The electron affinity, ionisation energy and minimum direct gap below were calculated for 6 films with (110) faces with PBE, using Quantum ESPRESSO 7.5. Structures come from an earlier relaxation with LDA.

| crystal | crystal structure | film | electron affinity (eV) | ionisation energy (eV) | minimum direct gap (eV) |
|---|---|---|---|---|---|
| AlP(110) | zinc blende | 5.8 Å | 5.17 | 5.56 | 0.545 |
| IrSbS(110) | Pmn2_1 | 12.1 Å | 4.53 | 4.87 | 0.371 |
| GaCuSe2(110) | I-42d | 7.8 Å | 3.85 | 5.04 | 1.196 |
| ScInN2(110) | P4/mmm | 11.3 Å | 3.50 | 3.69 | 0.772 |
| ZrSiO4(110) | I4_1/amd | 9.3 Å | 3.36 | 7.77 | 4.536 |
| LuYN2(110) | P4/mmm | 7.1 Å | 2.81 | 3.09 | 0.283 |

ZrSiO4(110) tops the table in minimum direct gap with 4.536 eV, while LuYN2(110) is at the bottom with 0.283 eV. Where the minimum direct gap is larger, the ionisation energy is usually higher too. Compare GaCuSe2(110) and AlP(110): the minimum direct gap of GaCuSe2(110) is larger (1.196 eV against 0.545 eV), but its ionisation energy is lower (5.04 eV against 5.56 eV).